Crystals of space group P6_222: lattice parameters c

For 6 crystals of space group P6_222 we calculated the lattice parameters c with AM05, using SIESTA, and collected the results in the table below. The mean atomic mass is included for reference. It follows from the formula and involves no calculation of the crystal.

| crystal | c (Å) | mean atomic mass (u) |
|---|---|---|
| CO2 | 4.65 | 14.7 |
| SiO2 | 5.56 | 20.0 |
| GeO2 | 5.96 | 34.9 |
| TiO2 | 6.28 | 26.6 |
| WSi2 | 6.61 | 80.0 |
| SnO2 | 6.65 | 50.2 |

Of the crystals listed, SnO2 has the largest lattice parameter c (6.65 Å) and CO2 the smallest (4.65 Å). Across the table, a larger lattice parameter c tends to go with a higher mean atomic mass. TiO2 and GeO2 go against this tendency. TiO2 has the larger lattice parameter c of the two (6.28 Å against 5.96 Å), yet its mean atomic mass (26.6 u) is lower than that of GeO2 (34.9 u). A nearly equal lattice parameter c does not mean a similar mean atomic mass. WSi2 has 6.61 Å and 80.0 u, SnO2 has 6.65 Å and 50.2 u.